Mean nearest-neighbour distance and band gap of films that contain aluminium

The mean nearest-neighbour distance and band gap of 9 films that contain aluminium were computed at the r2SCAN level with GPAW 26.7.0. The table below collects the results.

```
crystal	crystal structure	film	mean nearest-neighbour distance (Å)	band gap (eV)
Al3As2P(100)	I-4m2	10.0 Å	2.3942	1.203
Al2GaAs3(010)	Imm2	6.1 Å	2.4425	0.655
AlN(110)	zinc blende	4.6 Å	1.8190	2.107
Al2Au(111)	antifluorite	6.9 Å	2.5696	0.000
AlSb(110)	zinc blende	11.0 Å	2.6548	0.843
NaAlSi(100)	P4/nmm	10.3 Å	2.7094	0.000
TiAl(101)	P4/mmm	6.9 Å	2.7660	0.000
BaAlSi(11-20)	P-6m2	4.3 Å	2.7457	0.000
AlAs(110)	zinc blende	14.1 Å	2.4425	1.226
```

A larger mean nearest-neighbour distance generally went together with a smaller band gap. One exception was AlSb(110): its mean nearest-neighbour distance was larger than that of Al2GaAs3(010) (2.6548 Å against 2.4425 Å), yet its band gap was larger (0.843 eV against 0.655 eV). TiAl(101) had the largest mean nearest-neighbour distance in the table (2.7660 Å), and AlN(110) had the smallest mean nearest-neighbour distance (1.8190 Å).